Computed formation energy, band gap, maximum zone-centre phonon frequency without LO shift and mean nearest-neighbour distance of selected crystals that contain chlorine

For 6 crystals that contain chlorine, the table reports the formation energy, band gap, maximum zone-centre phonon frequency without LO shift and mean nearest-neighbour distance, computed at the PBE+D4 level in CP2K.

```
crystal,structure,formation energy (eV/atom),band gap (eV),"max. phonon at Γ, no LO shift (cm⁻¹)",mean nearest-neighbour distance (Å)
CaAg2H2Cl2,P4/mmm,-0.38,0.0,1658.35,2.3278
Cd2PCl,P3m1,-0.36,0.0,294.74,2.5595
Hg2PCl,P3m1,-0.12,0.0,284.73,2.5661
CaCdCl4,P2/m,-1.87,3.7,264.01,2.6788
LiCl,rock salt,-1.99,6.5,196.04,2.5412
AgCl,rock salt,-0.53,0.9,114.12,2.7710
```

The maximum zone-centre phonon frequency without LO shift ranges from 114.12 cm⁻¹ for AgCl to 1658.35 cm⁻¹ for CaAg2H2Cl2. The maximum zone-centre phonon frequency without LO shift and the band gap broadly move in opposite directions: where the maximum zone-centre phonon frequency without LO shift is higher, the band gap is usually smaller. The tendency does not hold for CaCdCl4 and AgCl. Although the maximum zone-centre phonon frequency without LO shift of CaCdCl4 is higher (264.01 cm⁻¹ compared with 114.12 cm⁻¹), its band gap, 3.7 eV, is larger than that of AgCl, 0.9 eV.